# Formation energies of crystals that contain lanthanum, calculated values

The table below gives the formation energies of 14 crystals that contain lanthanum, as calculated with PBEsol in GPAW. The values of mean atomic mass are taken from the formula of each crystal and were not calculated.

```
crystal       structure  mean atomic mass (u)  formation energy (eV/atom)
LaInRh2Bi          I4mm                 133.7                      −0.457
La2Ru6SiGe3       P-6m2                  94.2                      −0.484
Ca3LaIn4          I-4m2                  89.8                      −0.529
LaBi2              Cmmm                 185.6                      −0.776
LiLaBi2          P4/nmm                 141.0                      −0.791
LaTaGe2O6        P4/mmm                  56.1                      −1.521
CsLaPb2O6        P4/mmm                  78.2                      −1.646
LaLuCu2Te2O2       P4mm                  91.0                      −1.831
La2SnPbO6        P4/mmm                  70.0                      −1.894
KLaTiBiO6         F-43m                  53.1                      −2.268
La2Ta2O9           C2/m                  60.3                      −2.858
NaLaTi2O6         I-42m                  35.4                      −3.096
LaScNb2O8            Cm                  41.5                      −3.111
KLaTi2O6           Pmm2                  37.0                      −3.136
```

As a rule, the mean atomic mass and the formation energy rise together in this table, although individual crystals may depart from this. The tendency does not hold for LaBi2 and LaInRh2Bi. With a mean atomic mass of 185.6 u, LaBi2 lies above LaInRh2Bi at 133.7 u, yet the formation energy of LaBi2 is lower, with −0.776 eV/atom against −0.457 eV/atom. The formation energy ranges from −3.136 eV/atom for KLaTi2O6 to −0.457 eV/atom for LaInRh2Bi. With respect to mean atomic mass, Ca3LaIn4 and LaLuCu2Te2O2 are almost alike, at 89.8 u and 91.0 u. With respect to formation energy, they are not: −0.529 eV/atom against −1.831 eV/atom. A mean formation energy of −2.373 eV/atom is found for the 9 crystals that contain oxygen, and one of −0.607 eV/atom for all other crystals in the table. Some of these crystals exist only on paper, and calculations of this type do not indicate whether all of them can be produced.